**Films that contain gold: calculated surface energy and density of states near the Fermi level**

For 11 films that contain gold I computed the surface energy and density of states near the Fermi level with PBEsol. The calculations were carried out in VASP, and the table summarizes the results.

| crystal | crystal structure | film | surface energy (J/m²) | DOS within 0.2 eV of the Fermi level (states/eV per atom) |
|---|---|---|---|---|
| Zr2Hf2CuAu(100) | C2/m | 22.5 Å | 2.477 | 0.95 |
| In4Au(100) | C2/m | 6.1 Å | 0.515 | 0.48 |
| AgAu(101) | P4/mmm | 11.7 Å | 1.028 | 0.29 |
| AgAu5(110) | C2/m | 10.9 Å | 1.280 | 0.30 |
| Ba2AuPtAs2(11-20) | P-6m2 | 6.6 Å | 0.818 | 0.74 |
| AuPt(10-10) | R-3m | 4.1 Å | 1.630 | 1.01 |
| AuS(10-10) | wurtzite | 9.9 Å | 0.197 | 0.70 |
| Cu3Au2(001) | C2/m | 16.7 Å | 1.397 | 0.30 |
| InAu2SnBi2(11-20) | R3m | 9.4 Å | 0.551 | 0.52 |
| LiAuSn2(10-10) | P-3m1 | 15.0 Å | 0.754 | 0.44 |
| InAuPdSn(11-20) | P3m1 | 8.4 Å | 0.975 | 0.51 |

Of the crystals in the table, AuPt(10-10) has the highest density of states near the Fermi level, 1.01 states/eV per atom, and AgAu(101) has the lowest, 0.29 states/eV per atom. Knowing the density of states near the Fermi level of a crystal here gives no clear indication of its surface energy.